I ran PBEsol calculations in VASP on 15 crystals of space group P-3m1 that contain palladium, and the table below collects their volumes per atom. Mean atomic masses come from the chemical formulas and are not part of the computed results.

```
crystal,mean atomic mass (u),volume per atom (Å³)
NiCu2PdSn4,96,18.221
HgPd2Te3,133,23.896
Al3Pd2,59,15.780
Ni2Pd7Sn2Sb,102,15.156
CoCu2Pd3Sn6,101,18.681
In3Ag2Au3Pd4,131,16.809
In4Cu7Pd,84,14.763
Al2CuPd,56,15.733
CuPdSn2,102,19.012
Au5PdSn6,150,21.953
AgPdSn2,113,20.994
AuPdSn2,135,20.860
PdPtSe2,115,18.142
AgAuPd2Sn2,126,17.604
Hg2PdPt3Te6,155,24.105
```

For volume per atom, the range runs from 14.763 Å³ for In4Cu7Pd up to 24.105 Å³ for Hg2PdPt3Te6. On the whole, the mean atomic mass follows the volume per atom: a larger volume per atom mostly comes with a higher mean atomic mass. CuPdSn2 and In3Ag2Au3Pd4 do not fit the tendency. With 19.012 Å³ against 16.809 Å³, CuPdSn2 has the larger volume per atom, while its mean atomic mass of 102 u is lower than the 131 u of In3Ag2Au3Pd4. The series CuPdSn2 19.012 Å³, AgPdSn2 20.994 Å³, AuPdSn2 20.860 Å³ varies a single element down its group. The volume per atom shows no steady trend.